**Films with (001) faces: calculated net spin moment per atom and mean nearest-neighbour distance**

The table lists 11 films with (001) faces with their net spin moment per atom and mean nearest-neighbour distance, calculated with PBEsol in the unnamed plane-wave code.

```
crystal         crystal structure                     film  net moment per atom (μB)  mean nearest-neighbour distance (Å)
Fe2Ag3(001)                     –  10 Å, Fe at the surface                       1.2                                2.719
CoRh(001)                    C2/m                    7.9 Å                       1.2                                2.488
Co3Ni2Pt(001)                   –  10 Å, Co at the surface                       1.2                                2.458
AlCo(001)                    C2/m                   11.6 Å                       0.2                                2.445
Fe2Ni(001)                 I4/mmm                   16.6 Å                       1.9                                2.438
HfVSe4(001)                P2_1/c                   11.9 Å                       0.2                                2.428
Co(001)                         –  14 Å, Co at the surface                       1.6                                2.421
CoCu3(001)                   C2/c                    5.3 Å                       0.4                                2.415
FeCo(001)                    Imma                   11.9 Å                       2.2                                2.391
GdScO3(001)                  Pnma                    8.2 Å                       1.4                                2.091
Ba2CuP2O8(001)               C2/m                   19.8 Å                       0.1                                1.737
```

In this table, the net spin moment per atom and the mean nearest-neighbour distance show no clear relation. The largest mean nearest-neighbour distance belongs to Fe2Ag3(001), at 2.719 Å. The smallest belongs to Ba2CuP2O8(001), at 1.737 Å.